## Surface energy and mean nearest-neighbour distance of films that contain palladium

The table lists the surface energy and mean nearest-neighbour distance of 11 films that contain palladium, calculated with EAM in LAMMPS.

| crystal | crystal structure | film | surface energy (J/m²) | mean nearest-neighbour distance (Å) |
|---|---|---|---|---|
| PdPt4(100) | C2/m | 8.0 Å | 2.291 | 2.6551 |
| CoPd(11-20) | R-3m | 8.0 Å | 1.898 | 2.5497 |
| CoNi3Pd2(010) | Amm2 | 3.7 Å | 1.768 | 2.4843 |
| Fe2CoPd(110) | P4/mmm | 7.8 Å | 1.738 | 2.4736 |
| Fe3CoNiPd(010) | Amm2 | 5.5 Å | 1.725 | 2.5086 |
| FeNiPd(010) | Imm2 | 7.0 Å | 1.707 | 2.5403 |
| TaPd8(100) | I4/mmm | 4.1 Å | 1.661 | 2.6760 |
| AgPd3(100) | I4/mmm | 7.8 Å | 1.434 | 2.7268 |
| AuPd(11-20) | R-3m | 9.9 Å | 1.431 | 2.7120 |
| AuPd3(111) | Cu3Au type | 11.3 Å | 1.357 | 2.7400 |
| Ag2Pd(100) | C2/m | 9.2 Å | 1.065 | 2.7528 |

PdPt4(100) has the highest surface energy in the table, 2.291 J/m², and Ag2Pd(100) the lowest, 1.065 J/m². In most cases, the crystal with the larger mean nearest-neighbour distance has the lower surface energy. Counterexample: PdPt4(100) and Fe2CoPd(110). Mean nearest-neighbour distance: 2.6551 Å and 2.4736 Å. Surface energy: 2.291 J/m² and 1.738 J/m². So PdPt4(100) has the larger mean nearest-neighbour distance and yet the higher surface energy. The tendency fails for CoPd(11-20) and Fe3CoNiPd(010) too: with 2.5497 Å against 2.5086 Å, CoPd(11-20) has the larger mean nearest-neighbour distance, but with 1.898 J/m² against 1.725 J/m², its surface energy is higher than that of Fe3CoNiPd(010).